Minimum direct gaps computed for a set of crystals of space group C2/m that contain oxygen

The values of minimum direct gaps shown here for 10 crystals of space group C2/m that contain oxygen were obtained from calculations with r2SCAN, run in VASP. Structural relaxation was carried out in advance with PBE, and the values were calculated for those structures. The mean atomic mass is not a result of the calculations, but follows directly from the chemical formula.

| crystal | mean atomic mass (u) | minimum direct gap (eV) |
|---|---|---|
| YAl3O6 | 26.58 | 5.17 |
| Mg2As2O7 | 28.22 | 3.70 |
| Li2Al3AgO6 | 24.89 | 3.37 |
| Li2Al3CuO6 | 21.20 | 3.13 |
| MgGeO3 | 28.99 | 2.96 |
| Li2Al3AuO6 | 32.32 | 2.96 |
| NaBiO2 | 65.99 | 1.96 |
| ZnSnO3 | 46.42 | 1.32 |
| Sc2CoIrO6 | 43.71 | 0.95 |
| InCu7O4 | 51.97 | 0.79 |

In most pairs of crystals, the one with the higher mean atomic mass has the smaller minimum direct gap. A departure from this pattern is seen for YAl3O6 and Li2Al3CuO6. Their mean atomic masses are 26.58 u and 21.20 u, so YAl3O6 has the higher mean atomic mass, but the minimum direct gaps are 5.17 eV and 3.13 eV, so the minimum direct gap of YAl3O6 is larger. The largest minimum direct gap in the table belongs to YAl3O6 (5.17 eV), the smallest to InCu7O4 (0.79 eV). No consistent trend in minimum direct gap appears in the series Li2Al3CuO6 3.13 eV, Li2Al3AgO6 3.37 eV, Li2Al3AuO6 2.96 eV, although only one element changes, each time to the next member of its group. The mean minimum direct gap is 3.66 eV for the 4 crystals that contain aluminium and 1.95 eV for all other entries.